For this screening we calculated the volume per atom and formation energy of 14 crystals of space group Aem2 using r2SCAN as implemented in VASP, and the results are collected in the table. One column, the mean atomic mass, is simply worked out from the formula rather than calculated.

| crystal | volume per atom (Å³) | formation energy (eV/atom) | mean atomic mass (u) |
|---|---|---|---|
| CdPbAs2 | 30.133 | -0.052 | 117.4 |
| CdGeAs2 | 25.517 | -0.118 | 83.7 |
| CdAg2SiTe4 | 31.851 | -0.147 | 108.3 |
| Ag2HgGeTe3Se | 30.782 | -0.151 | 118.8 |
| CdSiAs2 | 24.232 | -0.155 | 72.6 |
| CdSnAs2 | 28.555 | -0.177 | 95.2 |
| Ti2Si3Ge | 14.605 | -0.266 | 42.1 |
| CdAg2SnSe4 | 28.383 | -0.339 | 95.3 |
| Zn2AlCuTe4 | 28.015 | -0.488 | 91.5 |
| CdCu2GeS4 | 19.853 | -0.505 | 55.0 |
| Ga2CuAgSe4 | 23.500 | -0.508 | 78.3 |
| InAgS2 | 24.751 | -0.536 | 71.7 |
| ZrZnCu2Se4 | 23.192 | -0.704 | 74.9 |
| Zn2GaAgS4 | 20.530 | -0.779 | 54.6 |

- CdAg2SiTe4 stands out with the largest volume per atom in the table (31.851 Å³), and Ti2Si3Ge has the smallest volume per atom (14.605 Å³).
- Crystals with a higher mean atomic mass mostly have a larger volume per atom as well, though the trend is not strict.
- Not every crystal fits, though. Ga2CuAgSe4 has a mean atomic mass of 78.3 u against 71.7 u for InAgS2, but its volume per atom, at 23.500 Å³, is smaller than the 24.751 Å³ of InAgS2.
- Of all the crystals, 3 contain tellurium. Their mean volume per atom is 30.216 Å³, against 23.932 Å³ for the remaining ones.